### Calculated minimum direct gaps of crystals of four elements

For 14 crystals of four elements, we report the minimum direct gaps as obtained from calculations with r2SCAN0, run in the unnamed code. The geometries come from an earlier relaxation with PBEsol and were kept as they were for the present calculations. The mean atomic mass listed here follows from the formula and is therefore independent of the calculations.

<table>
<tr><th>crystal</th><th>mean atomic mass (u)</th><th>minimum direct gap (eV)</th></tr>
<tr><td>ScGaIn2N4 (R-3m)</td><td>50</td><td>3.5</td></tr>
<tr><td>Sr6GeSN2 (P4/mmm)</td><td>66</td><td>1.4</td></tr>
<tr><td>Na6WSiO8 (P2)</td><td>30</td><td>5.6</td></tr>
<tr><td>YNbPb2O6 (Fm-3m)</td><td>69</td><td>4.7</td></tr>
<tr><td>BaZr2GeO6 (Pmm2)</td><td>49</td><td>5.6</td></tr>
<tr><td>LuYZr2O7 (Imma)</td><td>51</td><td>5.2</td></tr>
<tr><td>TiSnPb2O6 (Fm-3m)</td><td>68</td><td>5.3</td></tr>
<tr><td>Ba2TiSnO6 (Amm2)</td><td>54</td><td>5.4</td></tr>
<tr><td>YSc3Ga2N6 (P3m1)</td><td>37</td><td>2.8</td></tr>
<tr><td>La2TiPbO6 (R-3)</td><td>63</td><td>4.2</td></tr>
<tr><td>La2HfPbO6 (R-3)</td><td>76</td><td>4.6</td></tr>
<tr><td>Y2ScInN4 (C2/m)</td><td>49</td><td>3.4</td></tr>
<tr><td>LaLuZr2O7 (Imma)</td><td>55</td><td>5.8</td></tr>
<tr><td>Mg2ZrTiO6 (I4mm)</td><td>28</td><td>5.6</td></tr>
</table>

There is no evident connection between the minimum direct gap and the mean atomic mass of the crystals listed here. Of all entries, LaLuZr2O7 has the largest minimum direct gap, at 5.8 eV, while Sr6GeSN2 has the smallest minimum direct gap, at 1.4 eV.